For 10 crystals that contain caesium, the volume per atom and formation energy given in the table were obtained from PET-MAD-S 1.6 calculations performed with UPET 0.3.1. The column of mean atomic masses is derived from the formulas and is not a result of the calculations.

```
crystal               mean atomic mass (u)  volume per atom (Å³)  formation energy (eV/atom)
Cs2Pb2I3Br3 (Pmc2_1)                 130.1                42.576                       -1.48
CsKPb2Br6 (Amm2)                     106.6                39.689                       -1.57
Cs2BrCl (P4/mmm)                      95.3                37.907                       -2.19
Cs2HBr (P4/mmm)                       86.7                34.830                       -1.18
CsKPdBr4 (Pmmm)                       85.4                38.320                       -1.48
Cs2Sn2Br3Cl3 (Amm2)                   84.9                36.822                       -1.57
Cs3Na2Br5 (I4/mmm)                    84.4                40.703                       -1.92
CsF (rock salt)                       76.0                27.242                       -2.88
Cs2CdPbF6 (R-3m)                      69.9                20.010                       -2.74
CsSrCl3 (Cmcm)                        65.4                34.456                       -2.65
```

In general, a higher mean atomic mass goes along with a larger volume per atom in this set. For Cs2BrCl and Cs3Na2Br5 the tendency does not hold. With 95.3 u, the mean atomic mass of Cs2BrCl is higher than the 84.4 u of Cs3Na2Br5, yet its volume per atom, 37.907 Å³, is smaller than 40.703 Å³. Of all entries, Cs2Pb2I3Br3 shows the largest volume per atom, 42.576 Å³, and Cs2CdPbF6 the smallest, 20.010 Å³.